The maximum shift of a host atom and outward shift of the neighbours of point defects in crystals that contain silicon

We computed the maximum shift of a host atom and outward shift of the neighbours of 8 point defects in crystals that contain silicon at the PBE+D3 level in CP2K, and the table gathers the values.

| crystal | crystal structure | defect | max. shift of a host atom (Å) | mean outward shift of neighbours (Å) |
|---|---|---|---|---|
| Ba2SrCdSiGe4 | Cm | Sr-on-Ba antisite (13-fold site), cell of 27 atoms | 0.078 | −0.017 |
| CdSiAs2 | R3m | Si vacancy, cell of 27 atoms | 2.091 | −0.481 |
| Si2GeC | R3m | C-on-Ge antisite, cell of 28 atoms | 0.318 | −0.301 |
| SiGeSn2O8 | C2/m | Si-on-Sn antisite, cell of 36 atoms | 0.237 | −0.200 |
| Si2SnO6 | C2 | O vacancy (site 2 of 3), cell of 35 atoms | 0.432 | −0.244 |
| SiSn7 | P3m1 | Sn vacancy (site 6 of 7), cell of 31 atoms | 0.527 | −0.351 |
| SiGeO4 | Pc | Ge-on-Si antisite, cell of 24 atoms | 0.161 | 0.130 |
| SiSnSe2S2 | Pm | S vacancy (next to 2 Si and 1 Sn), cell of 23 atoms | 1.363 | −0.092 |

Of all the entries, the Si vacancy in CdSiAs2 reaches the largest maximum shift of a host atom (2.091 Å), while the Sr-on-Ba antisite in Ba2SrCdSiGe4 has the smallest maximum shift of a host atom (0.078 Å). On the whole, the maximum shift of a host atom falls as the outward shift of the neighbours rises. One departure concerns the S vacancy in SiSnSe2S2 and the C-on-Ge antisite in Si2GeC. With −0.092 Å, the S vacancy in SiSnSe2S2 has a larger outward shift of the neighbours than the C-on-Ge antisite in Si2GeC with −0.301 Å, but its maximum shift of a host atom is larger: 1.363 Å compared with 0.318 Å. The mean maximum shift of a host atom is 0.199 Å among the 4 entries that contain germanium and 1.103 Å among those that do not.